## Crystals that contain tellurium with their computed net spin moments per atom

Listed are 13 crystals that contain tellurium together with their net spin moments per atom. The numbers come from calculations with r2SCAN, run in the unnamed code. Be aware that the structures were not relaxed with the same method. The relaxation was done earlier with PBEsol. Keep in mind that the mean atomic mass is simply worked out from the formula and is not an output of the calculations.

| crystal | structure | net moment per atom (μB) | mean atomic mass (u) |
|---|---|---|---|
| Co3TeO6 | R3 | 0.90 | 40.04 |
| FeTeO4 | Cmmm | 0.72 | 41.24 |
| Sr2MnTeO6 | I4/m | 0.50 | 45.38 |
| Sr2FeTeO6 | I4/m | 0.41 | 45.47 |
| SrCoTeO | Cmcm | 0.18 | 72.54 |
| CrTe | NiAs type | 1.95 | 89.80 |
| MnTe | Cmcm | 0.00 | 91.27 |
| MnZnTe2 | P-4m2 | 0.00 | 93.88 |
| ZnFeTe2 | P-4m2 | 0.00 | 94.11 |
| ZnCoTe2 | P-4m2 | 0.00 | 94.88 |
| Cr5Te8 | C2/m | 1.12 | 98.52 |
| MnPtTeSe | Pmma | 0.97 | 114.15 |
| MnPtTe2 | Pmma | 0.91 | 126.30 |

If you sort the entries by net spin moment per atom, the mean atomic mass does not follow any clear pattern. For the 3 entries that contain zinc, the net spin moment per atom averages 0.00 μB. For all other entries the average is 0.77 μB. With a net spin moment per atom of 0.90 μB, Co3TeO6 is close to MnPtTe2 at 0.91 μB. Their mean atomic masses are not close, though, at 40.04 u and 126.30 u.